**Calculated minimum direct gaps of crystals of space group Pnma**

The table lists the minimum direct gaps of 6 crystals of space group Pnma, calculated with PBEsol in FLEUR. These calculations start from structures relaxed with another method, PBE. The column for mean atomic mass is derived from the formula alone.

| crystal | mean atomic mass (u) | minimum direct gap (eV) |
|---|---|---|
| BaI2 | 130 | 3.424 |
| SnS | 75 | 1.016 |
| HfO2 | 70 | 3.349 |
| BaF2 | 58 | 6.741 |
| SrF2 | 42 | 6.763 |
| YCoO3 | 39 | 0.259 |

The minimum direct gap does not follow the mean atomic mass in any clear way here. The minimum direct gap ranges from 0.259 eV for YCoO3 to 6.763 eV for SrF2.